Density, volume per atom and density of states near the Fermi level for crystals that contain vanadium

Calculated density, volume per atom and density of states near the Fermi level for 15 crystals that contain vanadium are given in the table. The calculations used optB88-vdW as implemented in SIESTA. The mean atomic mass follows from the formula alone and was not calculated.

| crystal | density (g/cm³) | mean atomic mass (u) | volume per atom (Å³) | DOS within 0.2 eV of the Fermi level (states/eV per atom) |
|---|---|---|---|---|
| VRe (CsCl type) | 14.01 | 118.58 | 14.056 | 0.48 |
| ScTaV2Re2 (Imm2) | 12.01 | 116.70 | 16.139 | 0.48 |
| VMoSe4 (P-6m2) | 6.04 | 77.13 | 21.200 | 0.16 |
| HfVSi2 (Pmmm) | 7.60 | 71.40 | 15.610 | 0.72 |
| VCrNi8 (P4/m) | 8.68 | 57.25 | 10.952 | 1.33 |
| VCrSe2S2 (P3m1) | 4.78 | 54.17 | 18.814 | 0.26 |
| V2Co (antifluorite) | 6.28 | 53.61 | 14.168 | 1.74 |
| V6CoNi (Pm-3) | 6.97 | 52.91 | 12.612 | 1.09 |
| V6FeNi (Pm-3) | 6.92 | 52.52 | 12.597 | 0.87 |
| ScV2IN2 (P-6m2) | 5.79 | 50.29 | 14.426 | 0.79 |
| NbVSi2 (Pmmm) | 5.61 | 50.00 | 14.792 | 0.66 |
| VMoS4 (P-6m2) | 4.22 | 45.86 | 18.030 | 0.29 |
| V2C (CdI2 type) | 5.76 | 37.96 | 10.937 | 0.50 |
| VSi2 (I4/mmm) | 4.51 | 35.70 | 13.138 | 0.42 |
| ScV2N2Cl (P-6m2) | 4.67 | 35.05 | 12.470 | 0.75 |

The density and the mean atomic mass broadly rise together. Crystals with a higher density mostly also have a higher mean atomic mass. Compare V6CoNi with VMoSe4. The density is 6.97 g/cm³ for V6CoNi and 6.04 g/cm³ for VMoSe4, so it is higher for V6CoNi, yet the mean atomic mass of V6CoNi, 52.91 u, is lower than the 77.13 u of VMoSe4.

The density of VMoSe4 is lower than that of V6CoNi despite its heavier atoms, because those atoms take up more room: a volume per atom of 21.200 Å³ against 12.612 Å³. Density is the mean atomic mass divided by the volume per atom, and here the difference in volume outweighs the difference in mass. The density ranges from 4.22 g/cm³ for VMoS4 to 14.01 g/cm³ for VRe.